**Densities of states near the Fermi level of crystals that contain titanium**

The densities of states near the Fermi level given here for 13 crystals that contain titanium are results of PW91 calculations run in GPAW 26.7.0. The geometries used here come from an earlier relaxation with PBE. Unlike the other columns, the mean atomic mass is not calculated but taken from the formula.

```
crystal,structure,mean atomic mass (u),DOS within 0.2 eV of the Fermi level (states/eV per atom)
TiSi2,Fddd,34.68,0.374
TiGa3O6,R3,35.30,0.399
ZrTiSi2,Pmc2_1,48.82,0.308
TiMoN,R3m,52.61,0.570
HfTiSi4,F222,56.45,0.347
YTiCoNi,Pmc2_1,63.60,0.933
Ti2HgN2,P4mm,64.87,0.523
HfTiSi2,Pmn2_1,70.63,0.277
Hf2TiMoSi4,Pmmm,76.64,0.599
Hf3TiN4,Pm-3m,79.92,0.383
HfTiN,Cmmm,80.12,0.464
TiAu4S4,I-42m,107.11,0.045
TiRh4W,F-43m,107.22,1.571
```

The mean atomic mass and the density of states near the Fermi level appear unrelated across these crystals. The mean atomic mass is almost equal for TiAu4S4 and TiRh4W, at 107.11 u and 107.22 u. Their densities of states near the Fermi level differ clearly, at 0.045 states/eV per atom and 1.571 states/eV per atom.